Crystals that contain nickel, computed formation energy, mean nearest-neighbour distance and density

The table holds calculated formation energy, mean nearest-neighbour distance and density of 10 crystals that contain nickel. Method: r2SCAN. Program: VASP. The mean atomic mass follows directly from the formula. It was not calculated.

| crystal | structure | mean atomic mass (u) | formation energy (eV/atom) | mean nearest-neighbour distance (Å) | density (g/cm³) |
|---|---|---|---|---|---|
| Hf2TiNiSi4 | Pm | 71.98 | -0.55 | 2.4313 | 7.647 |
| Al2Ni5Pd | I4/mmm | 56.73 | -0.43 | 2.5317 | 8.101 |
| Ni4WMo3Se16 | C2 | 82.08 | -0.29 | 2.4278 | 7.086 |
| Mg2ZnCd2Ni | F222 | 66.25 | -0.11 | 2.6386 | 6.187 |
| NiCu5 | C2/m | 62.74 | 0.01 | 2.5063 | 9.252 |
| Ni2AuSn | Heusler | 108.27 | -0.08 | 2.6565 | 12.458 |
| NiGe | Pnma | 65.66 | -0.28 | 2.3245 | 8.214 |
| Ni3C | R-3c | 47.02 | 0.04 | 1.8706 | 8.115 |
| Ni3Pb | Cu3Au type | 95.82 | 0.16 | 2.6647 | 11.893 |
| Ni3RuSi4 | Pm | 48.69 | -0.53 | 2.3048 | 6.563 |

The mean nearest-neighbour distance is largest for Ni3Pb (2.6647 Å) and smallest for Ni3C (1.8706 Å). Where the mean atomic mass is higher, the mean nearest-neighbour distance is mostly larger too. Ni4WMo3Se16 does not follow this. Its mean atomic mass is higher than that of Al2Ni5Pd, 82.08 u against 56.73 u. Yet its mean nearest-neighbour distance is smaller: 2.4278 Å against 2.5317 Å.